**Memo on band gaps of crystals that contain cadmium**

The table below lists the band gaps of 13 crystals that contain cadmium, which I calculated with PBE in Elk. The geometries come from an earlier relaxation with PBEsol. Unlike the calculated columns, the mean atomic mass needs nothing beyond the formula.

| crystal | structure | mean atomic mass (u) | band gap (eV) |
|---|---|---|---|
| MgCdTe2 | R3m | 98 | 1.38 |
| CdS | NiAs type | 72 | 0.75 |
| CdSe | zinc blende | 96 | 0.60 |
| CdPbSe2 | R-3m | 119 | 0.36 |
| MnCdTe2 | P3m1 | 106 | 0.24 |
| Cd2Sn2SeS3 | Cm | 80 | 0.18 |
| CdTe | P6_422 | 120 | 0.17 |
| Mg2Cd | antifluorite | 54 | 0.00 |
| Zr2Cd | I4/mmm | 98 | 0.00 |
| CdRh2Sn | Heusler | 109 | 0.00 |
| HgCdSe2 | P3m1 | 118 | 0.00 |
| MgCdAg2 | Heusler | 88 | 0.00 |
| CdSi2 | CdI2 type | 56 | 0.00 |

The 3 crystals that contain tellurium have a mean band gap of 0.60 eV. For the others the mean is 0.19 eV. Within this table, the band gap does not follow the mean atomic mass in either direction.